Here we turn to 9 crystals of two elements. Their densities of states near the Fermi level, as listed in the table, come from calculations with PBEsol performed in ABINIT. Geometries were taken from an earlier relaxation with r2SCAN. Unlike the other columns, the mean atomic mass requires no calculation, since it is fixed by the formula.

| crystal | mean atomic mass (u) | DOS within 0.2 eV of the Fermi level (states/eV per atom) |
|---|---|---|
| TaMo (Cmmm) | 138 | 0.7 |
| Ti3Ir (Pm-3n) | 84 | 1.4 |
| TiMo (Cmmm) | 72 | 1.2 |
| Ti3Hg (Pm-3n) | 86 | 0.9 |
| Si7C (Pm) | 26 | 0.1 |
| NbMo (Cmmm) | 94 | 0.6 |
| Ti3Pt (Pm-3n) | 85 | 1.2 |
| Nb3Ge (Cu3Au type) | 88 | 0.9 |
| Nb3Sn (Cu3Au type) | 99 | 1.0 |

At the upper end of the density of states near the Fermi level values stands Ti3Ir with 1.4 states/eV per atom. The lower end is held by Si7C, with 0.1 states/eV per atom. Ordering the crystals by density of states near the Fermi level does not bring any clear order into their values of mean atomic mass. Averaged over the 4 crystals that contain titanium, the density of states near the Fermi level is 1.2 states/eV per atom, whereas the others average 0.7 states/eV per atom.